We calculated the formation energy, maximum atomic spin moment and volume per atom of 17 crystals of three elements with PBE+U in VASP. The results are collected in the table below.

```
crystal              formation energy (eV/atom)  max. spin moment of an atom (μB)  volume per atom (Å³)
Na4Mn5O12 (P-3)                           −1.81                              3.33                 10.81
Rb4Mn2O5 (C2/c)                           −1.69                              3.90                 21.16
KCo4F13 (I-4)                             −2.18                              3.19                 12.30
EuZn2Cu9 (P6_3/mmc)                       −0.03                              6.71                 14.65
Gd2Cd11Au (Pmc2_1)                        −0.15                              7.02                 23.40
Na3Co2O4 (Cmcm)                           −1.50                              1.72                 13.34
Fe7PbO12 (C2/m)                           −1.51                              4.28                 10.91
K4Ni2O5 (P2_1/c)                          −1.32                              1.97                 16.81
MnSb2F8 (P2_1/c)                          −2.73                              4.68                 17.67
Cr2NiO4 (I4_1md)                          −2.04                              2.92                 10.80
GdCoPd12 (Fm-3c)                          −0.11                              6.92                 17.07
Gd5Tl3Co (P6_3/mcm)                       −0.29                              7.05                 27.84
MgCoF5 (C2/c)                             −2.88                              3.27                 12.36
Eu2Ga10Pd (I4/mmm)                        −0.44                              6.73                 20.49
Gd3Zn8Rh3 (Immm)                          −0.46                              6.97                 18.25
NaMnF3 (Pnma)                             −2.98                              4.66                 13.29
Ta2Co4O9 (P-3c1)                          −2.26                              2.73                 11.18
```

Gd5Tl3Co has the largest maximum atomic spin moment, 7.05 μB. Na3Co2O4 has the smallest, 1.72 μB. Crystals with a larger maximum atomic spin moment mostly have a larger volume per atom as well. This is a tendency, not a strict rule.

Compare Fe7PbO12 and K4Ni2O5. Fe7PbO12 has the larger maximum atomic spin moment, 4.28 μB against 1.97 μB. Its volume per atom, however, is smaller: 10.91 Å³ against 16.81 Å³. The mean maximum atomic spin moment is 6.99 μB for the 4 crystals that contain gadolinium and 3.85 μB for the crystals that do not.